Below are 11 crystals that contain cadmium. For each one the table gives the elastic constant C44, mean nearest-neighbour distance and longitudinal speed of sound, as calculated with SevenNet-l3i5 in SevenNet.

```
crystal               C44 (GPa)  mean nearest-neighbour distance (Å)  longitudinal speed of sound (km/s)
MgCdO2 (P4/nmm)            54.6                                2.138                                5.98
CdNi2Si (P6_3/mmc)         54.8                                2.419                                4.84
Zn3Cd2Se2S3 (R3m)          14.9                                2.438                                4.16
CdBiO3 (R3)                25.9                                2.216                                4.08
CdS (wurtzite)             13.1                                2.571                                4.00
CdSe (rock salt)           26.2                                2.875                                3.88
Mn2AlInCd2Cu2 (P4mm)       37.1                                2.719                                3.84
Cd6TeS5 (P3m1)             13.0                                2.585                                3.79
CdSe (wurtzite)            11.6                                2.688                                3.43
CdPtCl6 (R-3)              11.6                                2.396                                3.12
CdTe (zinc blende)         16.6                                2.869                                3.05
```

Crystals with a higher elastic constant C44 tend to have a higher longitudinal speed of sound as well, though there are exceptions. Exceptions exist. Take Mn2AlInCd2Cu2: its elastic constant C44, 37.1 GPa, is higher than that of Zn3Cd2Se2S3, 14.9 GPa. Yet its longitudinal speed of sound, 3.84 km/s, is lower than that of Zn3Cd2Se2S3, 4.16 km/s. On average, the elastic constant C44 is 13.7 GPa for the 3 crystals that contain sulfur, and 29.8 GPa for the others.